The table holds calculated lattice parameter a and formation energy. It covers 9 crystals with the zinc-blende structure. The calculations used HSE06 in VASP.

| crystal | a (Å) | formation energy (eV/atom) |
|---|---|---|
| ZnS | 5.4198 | -0.9428 |
| SrO | 5.5905 | -2.6251 |
| InN | 4.9854 | 0.0412 |
| PdTe | 5.9660 | -0.2168 |
| TaC | 4.8002 | -0.1743 |
| ZrS | 5.7092 | -1.0229 |
| InSb | 6.5432 | -0.2304 |
| TaSn | 6.2777 | 1.6731 |
| TaGe | 5.8143 | 1.0708 |

Of all entries, InSb has the largest lattice parameter a: 6.5432 Å. At the other end is TaC, with 4.8002 Å. Sorting by lattice parameter a gives no clear order in the formation energy.